**Formation energy, volume per atom and density of crystals that contain sulfur: calculated values**

The table lists the formation energy, volume per atom and density of 7 crystals that contain sulfur. I calculated all values with revPBE+D3(BJ) in Quantum ESPRESSO.

```
crystal,formation energy (eV/atom),volume per atom (Å³),density (g/cm³)
Ca4SO3 (Pm-3m),-2.684,16.2,3.1
Ca4S3O (Pm-3m),-2.421,20.4,2.8
Cd2SeS (P3m1),-0.586,26.6,5.2
Hg2SeS (P3m1),-0.142,27.4,7.8
Mg2SeS (P3m1),-1.371,23.6,2.8
BeHgS2 (R3m),-0.547,18.8,6.1
MgHgS2 (R3m),-0.872,23.6,5.1
```

Averaged over the 3 crystals that contain mercury, the density is 6.3 g/cm³. For the rest it is 3.5 g/cm³. Crystals with a higher density mostly have a higher formation energy as well. An exception to this is Ca4SO3. Its density (3.1 g/cm³) is higher than that of Mg2SeS (2.8 g/cm³), yet its formation energy (-2.684 eV/atom) is lower than the -1.371 eV/atom of Mg2SeS.